Computed band gaps for a set of crystals that contain lead

The following values of band gaps for 14 crystals that contain lead are calculated, not measured. The calculations used r2SCAN+rVV10 as implemented in VASP. The geometries come from an earlier relaxation with rev-vdW-DF2. No calculation is needed for the mean atomic mass, which is determined by the formula.

```
crystal             band gap (eV)  mean atomic mass (u)
Si4Ge2PbC3 (R3m)            0.000                    50
Si3PbC (C2/m)               0.000                    61
NbPb2SbO6 (Pmm2)            0.756                    73
GePbO2 (Pc)                 1.809                    78
ZrPbCO (P3m1)               0.419                    82
SiSnPbC (R3m)               0.000                    92
HfPbCO (P3m1)               0.000                   103
SnPbBr4 (C2/m)              2.387                   108
SnPbTeC (R3m)               0.000                   116
HfPbSeC (P3m1)              0.000                   119
Pb8SeS7 (Fmm2)              1.347                   123
HgPbSeS (P3m1)              0.555                   130
Pb2SeS (P4/nmm)             0.581                   131
PbSe (zinc blende)          0.719                   143
```

Among the 7 crystals that contain carbon, the band gap averages 0.060 eV. Among the remaining crystals it averages 1.165 eV. In this table there is no clear relation between the band gap and the mean atomic mass.

Calculations of this kind do not show whether all of these crystals can be made, and some exist only on paper.